Summary of density and volume per atom for crystals that contain calcium

The following table gives density and volume per atom for 16 crystals that contain calcium. These are calculated values, obtained with VASP 6.6.1 at the PBE+D3(BJ) level. Mean atomic masses are taken from the formulae rather than from the calculations.

```
crystal,density (g/cm³),volume per atom (Å³),mean atomic mass (u)
Sr2CaPbO (P4/mmm),5.680,25.64,87.70
SrCa2PbO (P4/mmm),5.418,23.97,78.20
Ca3NbAsO7 (I4mm),4.097,13.51,33.34
Ca3P2O8 (R-3m),3.464,11.44,23.86
CaTiCl2O2 (Pmm2),2.880,18.34,31.81
CsCaBr3 (P6_3/mmc),3.703,37.01,82.54
Sr2CaCu2Bi2O8 (I4/mmm),6.844,14.37,59.22
CaZnCl4 (P2/m),2.813,24.32,41.21
Ca2CdSnCl8 (P4mm),3.016,27.29,49.57
CaZnBr4 (C2/m),4.143,28.40,70.85
CaPbPI (Pmm2),4.230,39.76,101.29
Ca2ZnCdO4 (P4/mmm),5.233,12.77,40.24
CaLuH2N (P-6m2),3.866,19.85,46.21
SrCaH4 (P4/mmm),2.509,14.53,21.96
CaHg2SnO5 (P3m1),8.676,13.61,71.11
CaSi2 (I4/mmm),2.417,22.04,32.08
```

Crystals whose volume per atom is larger mostly show a higher mean atomic mass as well. This does not hold for every pair. CaZnCl4 has the larger volume per atom (24.32 Å³ against 13.61 Å³ for CaHg2SnO5), yet its mean atomic mass is lower: 41.21 u against 71.11 u. At the top of the range for volume per atom is CaPbPI, with 39.76 Å³. At the bottom is Ca3P2O8, with 11.44 Å³. The volume per atom hardly differs between Sr2CaCu2Bi2O8 and SrCaH4 (14.37 Å³, 14.53 Å³), whereas the mean atomic mass does (59.22 u, 21.96 u). For the 3 entries that contain lead, the mean volume per atom is 29.79 Å³. The remaining entries have a mean of 19.81 Å³.